A worked example: volume per atom and formation energy in crystals that contain antimony

We calculated the volume per atom and formation energy of 15 crystals that contain antimony with PBE+D4, running the calculations in CP2K 2026.2. The table gathers the results. The mean atomic mass in the table is not a result of the calculations. It follows directly from the chemical formula.

| crystal | structure | mean atomic mass (u) | volume per atom (Å³) | formation energy (eV/atom) |
|---|---|---|---|---|
| BiSbTe2Se | C2/m | 133 | 31.1 | -0.25 |
| In2SbAs | Cm | 107 | 31.9 | -0.11 |
| Sb2Te2O | P4/nmm | 103 | 26.2 | -0.35 |
| SrCaSbI | P4/mmm | 94 | 35.0 | -1.36 |
| In4SbAsP2 | P-4m2 | 90 | 28.8 | -0.13 |
| AlIn2Sb2P | P3m1 | 89 | 29.9 | -0.12 |
| AlIn2Sb2N | P3m1 | 86 | 26.0 | 0.06 |
| Al2InSb2As | P3m1 | 81 | 29.0 | -0.15 |
| Al3InSb2As2 | Amm2 | 74 | 27.3 | -0.19 |
| Ga2SbP | P-4m2 | 73 | 24.2 | -0.19 |
| BiSbO4 | P2_1/c | 66 | 15.3 | -1.07 |
| Al2SbAs | P3m1 | 63 | 26.0 | -0.22 |
| Al3SbAs2 | Cm | 59 | 24.8 | -0.27 |
| Al3SbAs2 | I-4m2 | 59 | 24.8 | -0.28 |
| Al4Sb2AsP | Pm | 57 | 25.1 | -0.28 |

A crystal with a larger volume per atom will, more often than not, also have a higher mean atomic mass. The trend breaks for Al4Sb2AsP and BiSbO4: Al4Sb2AsP has a larger volume per atom (25.1 Å³, against 15.3 Å³ for BiSbO4), but the mean atomic mass of Al4Sb2AsP is lower, at 57 u against 66 u.

Calculations like these do not tell us whether all of these crystals can actually be made. Some of them exist only on paper.